Table of outward shift of the neighbours and maximum shift of a host atom for point defects in crystals that contain aluminium

The table below covers 14 point defects in crystals that contain aluminium. For each one it gives the outward shift of the neighbours and maximum shift of a host atom as I computed them with PET-MAD-S 1.6 in UPET.

| crystal | crystal structure | defect | mean outward shift of neighbours (Å) | max. shift of a host atom (Å) |
|---|---|---|---|---|
| AlGa5As6 | Cm | Al-on-Ga antisite (site 3 of 5), cell of 24 atoms | -0.004 | 0.01 |
| AlGa3Sb4 | Cm | Ga-on-Al antisite (site 1 of 2), cell of 32 atoms | -0.006 | 0.01 |
| AlGa2Sb3 | Imm2 | Ga-on-Al antisite, cell of 30 atoms | -0.006 | 0.01 |
| TiAl4W | Amm2 | W-on-Ti antisite, cell of 36 atoms | -0.013 | 0.03 |
| Al7Si | P4/mmm | Al-on-Si antisite, cell of 32 atoms | 0.008 | 0.05 |
| AlGaCu2Se4 | I-4 | Cu vacancy (site 1 of 2), cell of 39 atoms | -0.081 | 0.09 |
| Al4CuRu | P4/mmm | Ru-on-Cu antisite, cell of 24 atoms | -0.002 | 0.13 |
| AlIr | P3m1 | Ir vacancy (site 1 of 4), −3% biaxial strain in the (0001) plane, cell of 31 atoms | -0.040 | 0.19 |
| Mg4AlSb | R-3m | Sb vacancy, cell of 23 atoms | -0.165 | 0.23 |
| AlGaSe3 | R-3 | Ga vacancy, cell of 29 atoms | -0.029 | 0.27 |
| Al2CuSiN4 | P-6m2 | Al-on-Cu antisite, cell of 32 atoms | -0.071 | 0.48 |
| Al2In2PN3 | Cm | P vacancy, cell of 31 atoms | -0.118 | 0.50 |
| Al3GaSbAs3 | R3m | Ga vacancy, cell of 31 atoms | -0.201 | 0.55 |
| Al6As5P | Cm | As vacancy (site 1 of 5), cell of 23 atoms | -0.110 | 0.56 |

- I get the largest outward shift of the neighbours for the Al-on-Si antisite in Al7Si, 0.008 Å, and the smallest outward shift of the neighbours for the Ga vacancy in Al3GaSbAs3, -0.201 Å.
- As a rough trend, the entries with a larger maximum shift of a host atom have a smaller outward shift of the neighbours.
- It doesn't hold for every pair. For the Al-on-Si antisite in Al7Si I get a maximum shift of a host atom of 0.05 Å and an outward shift of the neighbours of 0.008 Å, for the Ga-on-Al antisite in AlGa3Sb4 a maximum shift of a host atom of 0.01 Å and an outward shift of the neighbours of -0.006 Å, so the Al-on-Si antisite in Al7Si has the larger maximum shift of a host atom but its outward shift of the neighbours is larger.
- Another exception is the Ru-on-Cu antisite in Al4CuRu: its maximum shift of a host atom is larger than that of the W-on-Ti antisite in TiAl4W (0.13 Å against 0.03 Å), yet its outward shift of the neighbours is larger (-0.002 Å against -0.013 Å).
- The Ga vacancy in Al3GaSbAs3 and the As vacancy in Al6As5P have nearly the same maximum shift of a host atom (0.55 Å and 0.56 Å), but their outward shift of the neighbours differs clearly: -0.201 Å against -0.110 Å.